### Calculated density, formation energy and volume per atom of crystals of space group Ama2

Calculations with PBE in the unnamed code gave the density, formation energy and volume per atom of the 14 crystals of space group Ama2 in this table.

| crystal | density (g/cm³) | formation energy (eV/atom) | volume per atom (Å³) |
|---|---|---|---|
| NiRe2Sn | 14.80 | 0.2946 | 15.4 |
| Mn2NiSn | 8.56 | 0.0304 | 13.9 |
| Fe2NiSn | 8.74 | -0.0005 | 13.7 |
| TaMnZn | 11.84 | -0.0367 | 14.1 |
| Nb2VSn | 8.32 | -0.1081 | 17.7 |
| HfMnZn | 10.86 | -0.1469 | 15.2 |
| Ti2NiSn | 6.83 | -0.2632 | 16.6 |
| AlGaAg2Se4 | 5.04 | -0.4624 | 25.9 |
| CsCuAuI3 | 5.45 | -0.6509 | 39.3 |
| CsCuAuBr3 | 5.04 | -0.7677 | 34.7 |
| CsCuAuCl3 | 4.33 | -0.8722 | 32.0 |
| HfVN2 | 10.36 | -1.2311 | 10.3 |
| CsLiAuCl3 | 3.90 | -1.3285 | 31.4 |
| HfNbN2 | 11.05 | -1.3482 | 11.2 |

The highest density belongs to NiRe2Sn, at 14.80 g/cm³, and the lowest density to CsLiAuCl3, at 3.90 g/cm³. Crystals with a higher density mostly have a smaller volume per atom.

NiRe2Sn breaks this tendency: its density is higher than that of Fe2NiSn (14.80 g/cm³ against 8.74 g/cm³), yet its volume per atom is larger (15.4 Å³ against 13.7 Å³). NiRe2Sn has the larger volume per atom yet is the denser of the two. The reason is its heavier atoms: the mean atomic mass is 137.46 u for NiRe2Sn against 72.27 u for Fe2NiSn, and density is mean atomic mass over volume per atom. For the 4 crystals that contain gold, the mean density is 4.68 g/cm³. For the rest it is 9.64 g/cm³.